**Crystals that contain sulfur compared by Debye temperature, Poisson's ratio and longitudinal speed of sound**

For 7 crystals that contain sulfur we calculated Debye temperature, Poisson's ratio and longitudinal speed of sound with PET-OMAD-S, using UPET, and collected the results in the table. The mean atomic mass needs no calculation, since the formula already fixes it.

```
crystal        structure  elastic Debye temperature (K)  mean atomic mass (u)  Poisson's ratio  longitudinal speed of sound (km/s)
Zr2Hf2Si4Se3S       I4mm                         410.18                    77            0.233                               5.465
GeSnSeS3            C2/m                         295.45                    61            0.227                               4.199
Zn3TeS2            I-4m2                         286.86                    65            0.308                               4.581
TiSn3Se4S4          C2/m                         245.07                    71            0.242                               3.654
CsLiS             P4/nmm                         229.30                    57            0.207                               3.352
CdSO4                I-4                         184.07                    35            0.324                               2.822
Hg3Te2S            I-4m2                         132.79                   148            0.375                               2.789
```

The highest longitudinal speed of sound in the table belongs to Zr2Hf2Si4Se3S, at 5.465 km/s. At the other end is Hg3Te2S, with 2.789 km/s. There is a tendency for the Debye temperature to be higher in crystals whose longitudinal speed of sound is higher.

An exception appears with Zn3TeS2 (longitudinal speed of sound 4.581 km/s, Debye temperature 286.86 K) and GeSnSeS3 (longitudinal speed of sound 4.199 km/s, Debye temperature 295.45 K): the crystal with the higher longitudinal speed of sound, Zn3TeS2, has the lower Debye temperature. Averaged over the 3 crystals that contain selenium, the longitudinal speed of sound is 4.439 km/s, against 3.386 km/s for the rest.

Not all of the crystals listed here are necessarily possible to make, and calculations of this kind cannot tell. Some exist only on paper.